## Calculated net spin moment per atom, surface energy, density of states near the Fermi level and mean nearest-neighbour distance of films with (11-20) faces

The table below lists the net spin moment per atom, surface energy, density of states near the Fermi level and mean nearest-neighbour distance of 13 films with (11-20) faces, all calculated with PBE in VASP.

| crystal | crystal structure | film | net moment per atom (μB) | surface energy (J/m²) | DOS within 0.2 eV of the Fermi level (states/eV per atom) | mean nearest-neighbour distance (Å) |
|---|---|---|---|---|---|---|
| MnFeSe2(11-20) | P-3m1 | 7.6 Å | 1.70 | 0.59 | 0.951 | 2.4717 |
| TiMnSb2(11-20) | P-3m1 | 8.0 Å | 1.02 | 0.97 | 0.711 | 2.7097 |
| AlCoAg(11-20) | P3m1 | 4.2 Å | 0.50 | 1.24 | 0.873 | 2.4796 |
| TiNbN2(11-20) | P-6m2 | 7.3 Å | 0.06 | 2.49 | 0.495 | 2.0780 |
| NiPt(11-20) | WC type | 9.5 Å | 0.56 | 1.83 | 1.588 | 2.5283 |
| AlCoCu(11-20) | P3m1 | 4.0 Å | 0.48 | 1.54 | 0.828 | 2.4226 |
| PrHg2(11-20) | P6/mmm | 5.1 Å | 1.07 | 0.72 | 2.505 | 3.2696 |
| CoIr(11-20) | R-3m | 4.0 Å | 0.91 | 2.60 | 1.596 | 2.4468 |
| AlCo(11-20) | R-3m | 5.4 Å | 0.38 | 1.81 | 0.993 | 2.4115 |
| Cr2SbAs(11-20) | P-6m2 | 5.7 Å | 1.49 | 1.12 | 0.556 | 2.5514 |
| FeNi2Pt(11-20) | P-6m2 | 6.6 Å | 1.16 | 1.96 | 1.118 | 2.4672 |
| FeCuSe2(11-20) | P3m1 | 5.9 Å | 0.59 | 0.13 | 0.488 | 2.3331 |
| MgFeB4(11-20) | P6/mmm | 7.5 Å | 0.14 | 1.79 | 0.424 | 1.9128 |

Crystals with a larger net spin moment per atom tend to have a larger mean nearest-neighbour distance as well, though the rule is not without exceptions. One departure from the rule is found in MnFeSe2(11-20), whose net spin moment per atom of 1.70 μB is larger than the 1.02 μB of TiMnSb2(11-20), while its mean nearest-neighbour distance of 2.4717 Å is smaller than the 2.7097 Å of TiMnSb2(11-20). Of all the crystals in the table, MnFeSe2(11-20) has the largest net spin moment per atom, 1.70 μB, and TiNbN2(11-20) the smallest, 0.06 μB.